Using GPAW 26.7.0 at the PBEsol level, we calculated the band gap, formation energy and effective hole mass of 6 crystals of space group Imm2 that contain germanium. The table summarizes the results. Band gaps calculated with PBEsol are usually smaller than measured values.

\begin{tabular}{lrrr}
\hline
crystal & band gap (eV) & formation energy (eV/atom) & hole mass (mₑ) \\
\hline
Mg2Zn2SiGeO8 & 2.460 & -2.18 & 1.155 \\
Mg2Cd2SiGeO8 & 1.717 & -2.02 & 1.040 \\
KLiGe2 & 0.380 & 0.16 & 0.896 \\
Si2GeSn3N8 & 0.869 & -0.23 & 0.825 \\
Si9Ge & 0.405 & 0.01 & 0.207 \\
SiGe5 & 0.303 & 0.01 & 0.061 \\
\hline
\end{tabular}

Crystals with a larger band gap tend to have a lower formation energy. KLiGe2 departs from this trend: its band gap of 0.380 eV exceeds the 0.303 eV of SiGe5, yet its formation energy of 0.16 eV/atom is higher than the 0.01 eV/atom of SiGe5.